Point defects in crystals that contain zinc compared by maximum gap near the Fermi level, defect formation energy and maximum atomic spin moment

Here we give calculated maximum gap near the Fermi level, defect formation energy and maximum atomic spin moment for 6 point defects in crystals that contain zinc. All values come from PBE runs in VASP 6.6.1.

```
crystal     crystal structure                                                                             defect  max. gap near the Fermi level (eV)  defect formation energy (eV)  max. spin moment of an atom (μB)
MgZn2O3                Cmc2_1                                         Zn vacancy (site 2 of 2), cell of 23 atoms                               1.607                           5.5                              0.35
MgZnO2                  P-4m2                                                       Zn vacancy, cell of 31 atoms                               2.021                           5.8                              0.27
MgZn3O4                    Pm                                                       Mg vacancy, cell of 31 atoms                               1.407                           8.0                              0.24
MgZn3Cd2O6                 C2                                         Zn vacancy (site 1 of 2), cell of 35 atoms                               0.757                           5.5                              0.23
ZnSiN2                   P3m1                                         N vacancy (next to 1 Si), cell of 35 atoms                               0.543                           1.5                              0.14
ZnIn2Se4                  I-4  In vacancy (site 2 of 2), −1% biaxial strain in the (001) plane, cell of 34 atoms                               0.814                           3.2                              0.13
```

The largest maximum gap near the Fermi level in the table belongs to the Zn vacancy in MgZnO2 (2.021 eV), the smallest to the N vacancy in ZnSiN2 (0.543 eV). Broadly, a larger maximum gap near the Fermi level goes with a larger maximum atomic spin moment in this set. The Zn vacancy in MgZnO2 runs against this trend: its maximum gap near the Fermi level is larger than that of the Zn vacancy in MgZn2O3 (2.021 eV against 1.607 eV), yet its maximum atomic spin moment, at 0.27 μB, is smaller than the 0.35 μB of the Zn vacancy in MgZn2O3. Energies of the defects, all neutral, refer to exchange of atoms with the pure elements.